# Band gap and mean nearest-neighbour distance of crystals of space group P4/mmm that contain fluorine

Below are the band gap and mean nearest-neighbour distance of 9 crystals of space group P4/mmm that contain fluorine. We calculated them with PBE, using GPAW 26.7.0. One column is different: the mean atomic mass is taken from the formula, not from the calculations.

\begin{tabular}{lrrr}
\hline
crystal & band gap (eV) & mean nearest-neighbour distance (Å) & mean atomic mass (u) \\
\hline
Na4H3F & 4.0 & 2.37 & 14.25 \\
Pb2SbF & 0.0 & 2.77 & 138.79 \\
Cs2WCl2F4 & 0.0 & 2.52 & 66.28 \\
Ca2SbF & 0.2 & 2.65 & 55.23 \\
InH2F & 0.0 & 1.96 & 33.96 \\
SrMgF4 & 5.7 & 2.30 & 31.32 \\
ScH2F & 2.2 & 1.97 & 16.49 \\
CuSnPF & 0.0 & 2.27 & 58.06 \\
YHF2 & 4.1 & 2.15 & 31.98 \\
\hline
\end{tabular}

On the whole, a crystal with a higher mean atomic mass has a smaller band gap. This is a tendency, not a law. SrMgF4 and Na4H3F break the pattern. With 31.32 u against 14.25 u, SrMgF4 has the higher mean atomic mass. Its band gap of 5.7 eV is larger than the 4.0 eV of Na4H3F.